Below are the formation energy and maximum atomic spin moment of 10 crystals of three elements. They were calculated with CP2K, using PBE. The mean atomic mass was not a result of the calculations. It followed directly from the formula.

| crystal | structure | mean atomic mass (u) | formation energy (eV/atom) | max. spin moment of an atom (μB) |
|---|---|---|---|---|
| Mn6CuPt5 | Pmmm | 114 | -0.388 | 4.3 |
| Ta2CrN3 | P-62m | 76 | -1.078 | 1.9 |
| BaCrO3 | cubic perovskite | 47 | -2.302 | 2.2 |
| ScNbFe4 | P-6m2 | 60 | -0.171 | 2.0 |
| Hf3VO8 | Amm2 | 60 | -3.174 | 1.2 |
| Al3Co2Cu3 | P-6m2 | 49 | -0.135 | 0.0 |
| ZrCoH3 | Cmcm | 31 | -0.393 | 0.8 |
| CrAuS2 | P-3m1 | 78 | -0.299 | 3.3 |
| Hf2CrN3 | I4/mmm | 75 | -1.486 | 3.0 |
| MnFePd6 | P4/mmm | 94 | -0.212 | 4.3 |

A higher mean atomic mass generally went together with a larger maximum atomic spin moment. Hf3VO8 and BaCrO3 did not follow this tendency. Hf3VO8 had the higher mean atomic mass of the two (60 u against 47 u), but its maximum atomic spin moment of 1.2 μB was smaller than the 2.2 μB of BaCrO3.